This table holds the Young's modulus, mean nearest-neighbour distance and Debye temperature of 18 crystals of space group C2. All values were computed in SevenNet at the SevenNet-l3i5 level.

```
crystal	Young's modulus (GPa)	mean nearest-neighbour distance (Å)	elastic Debye temperature (K)
Cs2AlGaS4	14.78	2.641	141
AlGa3Ag4Te8	35.18	2.704	162
Ga2In3Sb5	37.95	2.746	169
Al2Ga2InSb5	43.66	2.706	196
HfSn3Se2S6	45.90	2.593	218
In4SeS5	47.68	2.597	219
Zn4SiGe3As8	52.86	2.428	234
RbK3Ta4O12	72.72	2.084	290
Mg3Si2GeP6	61.75	2.339	366
YTiTa2O8	124.07	1.969	370
TaNb5Al4Mo6	194.35	2.615	388
Si4GeSnO12	66.17	1.657	401
B3SbO6	75.30	1.442	425
Ga3In2N5	180.73	2.017	464
ScInSiGeO7	142.27	1.774	497
Mg3ZnGe4O12	150.89	1.821	533
ScGaSi2O7	178.11	1.714	628
YAlSi2O7	181.20	1.714	634
```

No crystal here has a mean nearest-neighbour distance above that of Ga2In3Sb5, which is 2.746 Å, and none has one below that of B3SbO6, which is 1.442 Å. Crystals with a larger mean nearest-neighbour distance mostly have a lower Debye temperature, though not in every case.

Mg3ZnGe4O12 and Si4GeSnO12 go the other way. Although the mean nearest-neighbour distance of Mg3ZnGe4O12 is larger (1.821 Å versus 1.657 Å), its Debye temperature of 533 K is higher than the 401 K found for Si4GeSnO12. Cs2AlGaS4 and TaNb5Al4Mo6 have nearly the same mean nearest-neighbour distance, 2.641 Å and 2.615 Å, yet their Debye temperatures clearly differ: 141 K and 388 K.